We compute the ionisation energy, band gap, mean nearest-neighbour distance and maximum atomic spin moment of 11 films with (11-20) faces with r2SCAN, using the unnamed plane-wave code, and collect the results in the table.

```
crystal          crystal structure                    film  ionisation energy (eV)  band gap (eV)  mean nearest-neighbour distance (Å)  max. spin moment of an atom (μB)
MnNiF6(11-20)                  R-3                   4.9 Å                   8.357          0.373                                 1.79                              3.19
CoAs2O6(11-20)               P-31m                   9.6 Å                   6.743          1.302                                 1.81                              2.67
GdGaO3(11-20)                    –  7 Å, Ga at the surface                   6.725          2.153                                 1.92                              6.85
MnZn4Se5(11-20)                R3m                   6.1 Å                   5.486          1.505                                 2.41                              4.33
GdScO3(11-20)                    –  7 Å, Sc at the surface                   5.225          3.172                                 2.06                              6.88
NaCrSe2(11-20)                R-3m                   7.4 Å                   4.599          0.416                                 2.57                              3.02
NaCrS2(11-20)                 R-3m                   7.1 Å                   4.577          0.585                                 2.44                              2.84
Gd2O3(11-20)                     –  7 Å, Gd at the surface                   4.208          2.849                                 2.20                              6.90
LaGdO3(11-20)                    –  7 Å, La at the surface                   3.735          2.926                                 2.28                              6.91
VTl2CS(11-20)                P-6m2                   3.5 Å                   3.706          0.689                                 2.29                              0.99
CsCrS2(11-20)                 R-3m                   5.5 Å                   3.102          0.444                                 2.59                              2.94
```

Where the maximum atomic spin moment is larger, the band gap is usually larger too. MnNiF6(11-20) and CoAs2O6(11-20) run against this tendency: MnNiF6(11-20) has the larger maximum atomic spin moment of the two (3.19 μB against 2.67 μB), yet its band gap, 0.373 eV, is smaller than that of CoAs2O6(11-20), 1.302 eV.

Splitting the table, we find a mean maximum atomic spin moment of 6.88 μB for the 4 crystals that contain gadolinium and of 2.85 μB for all others. At 6.91 μB, the maximum atomic spin moment of LaGdO3(11-20) exceeds that of every other crystal here, and at 0.99 μB, the maximum atomic spin moment of VTl2CS(11-20) falls below all the rest.